Each of the 8 crystals that contain gold in the table was calculated with r2SCAN in VASP, and the columns give the volume per atom and density that came out.

```
crystal,structure,volume per atom (Å³),density (g/cm³)
AuI,zinc blende,33.6,8.0
AuF,I4_1/amd,19.2,9.3
Sc2Au2Sn,P4/mbm,20.4,9.8
Cu3Au3Sn5Sb,P3m1,20.9,9.9
In2Ag3Au,Pm,18.9,11.0
Ag2Au3Pd4Sn3,P-3m1,17.7,12.4
Au2Ge,cubic Laves,19.7,13.1
HfAu3,R-3m,18.3,17.5
```

There is a tendency in the table: a higher density mostly comes with a smaller volume per atom. The tendency does not hold for Cu3Au3Sn5Sb and AuF. The density of Cu3Au3Sn5Sb is higher, 9.9 g/cm³ compared with 9.3 g/cm³, but its volume per atom, 20.9 Å³, is larger than that of AuF, 19.2 Å³. It can seem odd that Cu3Au3Sn5Sb is denser than AuF while having the larger volume per atom. The explanation is the mean atomic mass, 125 u for Cu3Au3Sn5Sb against 108 u for AuF. We see the same kind of deviation for Au2Ge relative to In2Ag3Au. Its density is higher (13.1 g/cm³, compared with 11.0 g/cm³ for In2Ag3Au), and still its volume per atom is larger, at 19.7 Å³ as opposed to 18.9 Å³. Density is the mean atomic mass divided by the volume per atom. For Au2Ge the mean mass is 156 u, against 125 u for In2Ag3Au, and this outweighs the larger volume per atom of Au2Ge, so Au2Ge is the denser one.